Band gaps of crystals of space group P-1 that contain oxygen

We calculated the band gaps of 10 crystals of space group P-1 that contain oxygen with mBJ in VASP. The table gives the values. The calculations started from crystal structures that had been relaxed with r2SCAN. The column for mean atomic mass was filled in from the formulas, not from the calculations.

```
crystal	mean atomic mass (u)	band gap (eV)
Zn2PHO5	26.97	5.89
CaCd3C4O12	30.87	5.90
LaYH2O4	36.73	5.10
MnCuO2	37.62	1.22
Ba2LaRuO6	61.06	1.62
V2GaInO8	34.53	2.65
ZrSi2GeO8	29.00	4.16
Zr7N4O8	43.29	3.54
CaGe2O5	33.17	4.71
Zr7As4O8	56.12	0.63
```

Across the table, the mean atomic mass was generally lower for crystals whose band gap was larger. The tendency did not hold for LaYH2O4 and ZrSi2GeO8. Although the band gap of LaYH2O4 was larger (5.10 eV, compared with 4.16 eV), its mean atomic mass came out higher (36.73 u, compared with 29.00 u). The largest band gap in the table was found for CaCd3C4O12 (5.90 eV), the smallest band gap for Zr7As4O8 (0.63 eV).